This table collects calculated ionisation energy, minimum direct gap and electron affinity for 14 films with (111) faces, obtained with HSE06@PBE in GPAW. All structures used here had first been relaxed with PBE.

```
crystal	crystal structure	film	ionisation energy (eV)	minimum direct gap (eV)	electron affinity (eV)
Cs2SnI6(111)	Fm-3m	20.9 Å	6.342	1.113	5.229
Mg2Ge(111)	antifluorite	14.8 Å	3.492	1.250	2.635
Si(111)	diamond	12.6 Å, H-capped	5.109	2.345	3.512
Si4H(111)	–	13 Å, H-capped, H at the surface	5.104	2.379	3.480
K2PtBr6(111)	Fm-3m	12.2 Å	7.114	2.394	4.745
C(111)	diamond	18.6 Å, H-capped	3.967	3.256	0.710
K2PtCl6(111)	Fm-3m	17.3 Å	7.827	3.281	4.546
Rb2TeCl6(111)	Fm-3m	18.3 Å	6.743	3.556	3.252
Tl2SnCl6(111)	Fm-3m	11.9 Å	8.260	3.917	4.449
Li2O(111)	antifluorite	21.4 Å	5.233	4.321	0.912
CdF2(111)	fluorite	9.5 Å	9.971	5.399	4.850
PbF2(111)	fluorite	6.9 Å	7.774	6.036	1.960
BaF2(111)	fluorite	7.2 Å	8.954	8.047	0.979
SrF2(111)	fluorite	10.1 Å	9.483	8.377	1.171
```

Crystals with a larger minimum direct gap mostly have a higher ionisation energy as well. The tendency does not hold for C(111) and Cs2SnI6(111). Although the minimum direct gap of C(111) is larger (3.256 eV against 1.113 eV), its ionisation energy is lower (3.967 eV against 6.342 eV). C(111) and K2PtCl6(111) have nearly the same minimum direct gap (3.256 eV and 3.281 eV) but clearly different ionisation energies (3.967 eV and 7.827 eV). The minimum direct gap of SrF2(111), 8.377 eV, is the largest value in the table, and that of Cs2SnI6(111), 1.113 eV, is the smallest. On average, the minimum direct gap is 6.965 eV for the 4 crystals that contain fluorine and 2.781 eV for the rest.